The table below collects the gap between filled and empty levels and substitution energy of 15 calcium-doped crystals that contain oxygen, all of which were calculated at the r2SCAN level with VASP.

```
crystal,crystal structure,defect,gap between filled and empty levels (eV),substitution energy (eV)
LaNbO4,C2/c,"Ca-doped, cell of 24 atoms",0.0,4.394
NaIO4,I4_1/a,"Ca-doped, cell of 24 atoms",0.0,-3.009
LaAlO3,R-3c,"Ca-doped, cell of 40 atoms",0.0,3.861
SrO,rock salt,"Ca-doped, cell of 32 atoms",3.8,-0.238
K2ZrO3,Pnma,"Ca-doped, cell of 24 atoms",0.0,-0.014
Sr3V2O8,R-3m,"Ca-doped, cell of 52 atoms",4.1,0.402
BaTiO3,P4mm,"Ca-doped, cell of 40 atoms",2.3,0.272
Sr2ZrTiO6,I4/m,"Ca-doped, cell of 30 atoms",3.2,0.313
Ba2ZrHfO6,P4/mmm,"Ca-doped, cell of 30 atoms",4.0,0.832
InGaZnO4,R3m,"Ca-doped, cell of 28 atoms",0.0,-0.779
Ga2O3,C2/m,"Ca-doped, cell of 30 atoms",0.0,1.224
BaZrO3,cubic perovskite,"Ca-doped, cell of 35 atoms",3.8,0.880
ZrO2,P4_2/nmc,"Ca-doped, cell of 48 atoms",0.0,7.242
LaY2Sc3O9,Cm,"Ca-doped, cell of 30 atoms",0.3,3.802
Sr3AlO4F,I4/mcm,"Ca-doped, cell of 36 atoms",5.0,0.489
```

Within this table, the substitution energy and the gap between filled and empty levels show no clear relation to each other. The 3 crystals that contain lanthanum have a mean substitution energy of 4.019 eV, compared with 0.634 eV for the remainder. All defects considered here are neutral, with energies given for atoms exchanged with the pure elements.